The band gap and volume per atom of 13 crystals that contain aluminium, calculated at the LDA level with GPAW, are listed in the table.

| crystal | band gap (eV) | volume per atom (Å³) |
|---|---|---|
| LiAlO2 (I4_1/amd) | 6.223 | 7.68 |
| Al4CuRu (P4/mmm) | 0.000 | 15.84 |
| Al2AsP (R-3m) | 0.000 | 16.71 |
| SrLaTiAlO6 (F-43m) | 2.933 | 10.98 |
| YAl3 (Cu3Au type) | 0.000 | 18.34 |
| AlSiTe (R-3m) | 0.675 | 25.96 |
| YScAl2O6 (P4/mmm) | 1.806 | 9.46 |
| LuScAl2O6 (I-42m) | 2.973 | 9.32 |
| AlIn2N3 (P3m1) | 0.447 | 13.35 |
| Al2Au (antifluorite) | 0.000 | 17.67 |
| GaAlN2 (Cm) | 3.068 | 10.89 |
| Al5Ag (Pmmm) | 0.000 | 15.88 |
| BaAlGeH (P3m1) | 0.613 | 20.21 |

- With 25.96 Å³, the volume per atom of AlSiTe is the largest in the set. The smallest volume per atom, 7.68 Å³, is calculated for LiAlO2.
- In most cases, the band gap is smaller where the volume per atom is larger.
- An exception is provided by AlSiTe and Al4CuRu: AlSiTe has the larger volume per atom (25.96 Å³ against 15.84 Å³), yet its band gap is larger (0.675 eV against 0.000 eV).
- For the 4 crystals that contain oxygen, the volume per atom averages 9.36 Å³, against 17.21 Å³ for all other entries.

It is known that LDA tends to give slightly smaller volumes than measured, and hence slightly high densities.